# Debye temperature and minimum optical phonon frequency of crystals of space group P3m1

Below are 9 crystals of space group P3m1. For each, Debye temperature and minimum optical phonon frequency were calculated with PET-MAD-S 1.6, using UPET.

```json
[
  {"crystal": "InAuSb2", "elastic Debye temperature (K)": 102.69, "min. optical phonon at Γ (cm⁻¹)": 31.0},
  {"crystal": "La2Au2GeSn", "elastic Debye temperature (K)": 204.47, "min. optical phonon at Γ (cm⁻¹)": 31.2},
  {"crystal": "Cu4TeSeS2", "elastic Debye temperature (K)": 208.90, "min. optical phonon at Γ (cm⁻¹)": 34.5},
  {"crystal": "CsRbZrF6", "elastic Debye temperature (K)": 223.62, "min. optical phonon at Γ (cm⁻¹)": 44.7},
  {"crystal": "In6PN5", "elastic Debye temperature (K)": 340.18, "min. optical phonon at Γ (cm⁻¹)": 37.6},
  {"crystal": "Al2GaP2N", "elastic Debye temperature (K)": 540.75, "min. optical phonon at Γ (cm⁻¹)": 92.8},
  {"crystal": "Al5GaP2N4", "elastic Debye temperature (K)": 659.99, "min. optical phonon at Γ (cm⁻¹)": 71.7},
  {"crystal": "Al3PN2", "elastic Debye temperature (K)": 712.23, "min. optical phonon at Γ (cm⁻¹)": 132.6},
  {"crystal": "AlB5As2P4", "elastic Debye temperature (K)": 735.03, "min. optical phonon at Γ (cm⁻¹)": 80.6}
]
```

Crystals with a higher minimum optical phonon frequency mostly have a higher Debye temperature as well. Compare CsRbZrF6 and In6PN5. For CsRbZrF6, the minimum optical phonon frequency is 44.7 cm⁻¹, for In6PN5 it is 37.6 cm⁻¹. So the minimum optical phonon frequency of CsRbZrF6 is higher. But the Debye temperature of CsRbZrF6, 223.62 K, is lower than that of In6PN5, 340.18 K. Split the table by whether the crystals contain aluminium. The 4 that do have a mean minimum optical phonon frequency of 94.4 cm⁻¹. The others have a mean of 35.8 cm⁻¹.